In the following table, 14 films that contain chlorine are compared by their minimum direct gap, electron affinity and ionisation energy. These values come from calculations with r2SCAN in VASP. For the relaxation of the crystal structures, PBE was used, a different method from the one behind these values.

```
crystal          crystal structure                               film  minimum direct gap (eV)  electron affinity (eV)  ionisation energy (eV)
K2PdCl6(111)                 Fm-3m                             11.5 Å                    1.544                   5.670                    7.20
Si3Cl(111)                       –  10 Å, H-capped, Cl at the surface                    1.814                   4.784                    5.97
AgCl(001)                rock salt                              5.6 Å                    2.775                   4.157                    6.04
Rb2TeCl6(111)                Fm-3m                             18.3 Å                    2.989                   3.466                    6.39
Cs2SnCl6(100)                Fm-3m                             11.4 Å                    3.090                   4.394                    7.48
Cs2TeCl6(111)                Fm-3m                             12.5 Å                    3.158                   3.259                    6.32
K2HCl(11-20)                  R-3m                              6.4 Å                    3.464                   0.600                    4.02
CsMgICl2(11-20)                  –              7 Å, I at the surface                    4.199                   2.051                    6.25
Rb2BrCl(110)                P4/mmm                             11.6 Å                    4.649                   1.005                    5.65
CsRbClF(110)                  P4mm                              6.3 Å                    5.423                   0.692                    6.10
BaCl2(110)                fluorite                             12.9 Å                    5.470                   0.957                    6.43
CsMgCl3(11-20)                   –             7 Å, Cl at the surface                    5.627                   1.486                    7.11
CsClO3(100)                 Pmn2_1                              9.8 Å                    5.809                   0.750                    6.54
CaClF(11-20)              P6_3/mmc                              7.8 Å                    6.118                   1.299                    7.42
```

Among these crystals, the minimum direct gap is largest for CaClF(11-20) (6.118 eV) and smallest for K2PdCl6(111) (1.544 eV). On the whole, the minimum direct gap tends to be smaller where the electron affinity is larger. CsMgCl3(11-20) departs from this tendency: its electron affinity is larger than that of K2HCl(11-20) (1.486 eV against 0.600 eV), yet its minimum direct gap is larger (5.627 eV against 3.464 eV).